## Computed values for crystals of space group Pm: effective electron mass and density

The following table contains the effective electron mass and density of 16 crystals of space group Pm. None of the values are measured. They were obtained from calculations with PBE in VASP 6.6.1.

```json
[
  {"crystal": "ZnCd3TeSe2S", "electron mass (mₑ)": 0.064, "density (g/cm³)": 5.226},
  {"crystal": "Ga3In4BN8", "electron mass (mₑ)": 0.069, "density (g/cm³)": 6.307},
  {"crystal": "Zn3Cd3Te2Se2S2", "electron mass (mₑ)": 0.080, "density (g/cm³)": 5.141},
  {"crystal": "Mg3Zn4CdSe8", "electron mass (mₑ)": 0.126, "density (g/cm³)": 4.370},
  {"crystal": "Zn7HgSeS7", "electron mass (mₑ)": 0.145, "density (g/cm³)": 4.666},
  {"crystal": "Mg2Zn3CdO6", "electron mass (mₑ)": 0.204, "density (g/cm³)": 5.916},
  {"crystal": "CaZn3O4", "electron mass (mₑ)": 0.216, "density (g/cm³)": 4.573},
  {"crystal": "Al2InBN4", "electron mass (mₑ)": 0.271, "density (g/cm³)": 4.597},
  {"crystal": "Al3InO6", "electron mass (mₑ)": 0.330, "density (g/cm³)": 4.355},
  {"crystal": "Zn3PbTe2Se2", "electron mass (mₑ)": 0.350, "density (g/cm³)": 5.787},
  {"crystal": "Sc4AlGa3N8", "electron mass (mₑ)": 0.350, "density (g/cm³)": 4.238},
  {"crystal": "Cd3Sn2PbS6", "electron mass (mₑ)": 0.415, "density (g/cm³)": 5.731},
  {"crystal": "BaTiSnPbO6", "electron mass (mₑ)": 0.513, "density (g/cm³)": 7.233},
  {"crystal": "Zr2As3S12N", "electron mass (mₑ)": 0.630, "density (g/cm³)": 2.797},
  {"crystal": "Zn2CdSnO4", "electron mass (mₑ)": 0.666, "density (g/cm³)": 6.072},
  {"crystal": "LuYSc2O6", "electron mass (mₑ)": 0.942, "density (g/cm³)": 5.525}
]
```

The values of density span the interval between Zr2As3S12N, at 2.797 g/cm³, and BaTiSnPbO6, at 7.233 g/cm³. For the crystals listed, the effective electron mass and the density appear to vary independently of each other. A calculation of this kind does not reveal whether a crystal can be made. Some of the crystals considered here exist only on paper.